## Table of effective electron mass and minimum direct gap for crystals of four elements

The following table holds calculated values. It gives the effective electron mass and minimum direct gap for 7 crystals of four elements. The calculations used PBEsol in VASP 6.6.1. The mean atomic mass is not a result of the calculations. It follows from the formula of each crystal. A calculated result does not prove that a crystal can be made. Some of these crystals exist only on paper.

| crystal | electron mass (mₑ) | minimum direct gap (eV) | mean atomic mass (u) |
|---|---|---|---|
| Ba2SrHf3O9 (Pmm2) | 0.5 | 3.801 | 69.45 |
| Ba2ZrTiO6 (Pmm2) | 0.7 | 2.682 | 50.97 |
| ScAl3B4N8 (Pm) | 1.2 | 2.274 | 17.57 |
| CaZnGe2O6 (P4/mmm) | 0.4 | 1.822 | 34.67 |
| SiGe2SnO8 (P-1) | 0.3 | 1.802 | 35.00 |
| CaTaBiO6 (F-43m) | 0.3 | 1.099 | 58.44 |
| GePbSeS (Pmn2_1) | 0.1 | 0.334 | 97.72 |

The table shows a tendency. The effective electron mass mostly grows with the minimum direct gap. Compare Ba2SrHf3O9 with ScAl3B4N8. The minimum direct gap is larger for Ba2SrHf3O9 (3.801 eV against 2.274 eV). The effective electron mass is smaller for Ba2SrHf3O9 (0.5 mₑ against 1.2 mₑ). This runs against the tendency. The effective electron mass ranges from 0.1 mₑ for GePbSeS to 1.2 mₑ for ScAl3B4N8.